# Calculated density of states near the Fermi level and mean nearest-neighbour distance of crystals of space group Pmm2

The table below gives the density of states near the Fermi level and mean nearest-neighbour distance of 9 crystals of space group Pmm2, as calculated with PBEsol in VASP 6.6.1.

| crystal | DOS within 0.2 eV of the Fermi level (states/eV per atom) | mean nearest-neighbour distance (Å) |
|---|---|---|
| TaVN2 | 0.099 | 2.12 |
| AlBPN | 0.164 | 1.79 |
| K2Al2TeSO2 | 0.171 | 2.20 |
| Cu3Ag3SnP | 0.241 | 2.64 |
| Cu6GeSn | 0.257 | 2.58 |
| Zn3In2Pt3 | 0.312 | 2.67 |
| TaNbMo2P4 | 0.361 | 2.47 |
| In3Ni3Sn2 | 0.443 | 2.51 |
| Y2ZrNb | 1.200 | 3.07 |

The density of states near the Fermi level generally increases with the mean nearest-neighbour distance. Where the mean nearest-neighbour distance is larger, the density of states near the Fermi level is for the most part higher too. An exception is found in Cu3Ag3SnP and TaNbMo2P4. The mean nearest-neighbour distance of Cu3Ag3SnP is larger (2.64 Å against 2.47 Å), but its density of states near the Fermi level, at 0.241 states/eV per atom, is lower than that of TaNbMo2P4, at 0.361 states/eV per atom. At the upper end of the range in mean nearest-neighbour distance stands Y2ZrNb, with 3.07 Å. At the lower end stands AlBPN, with 1.79 Å.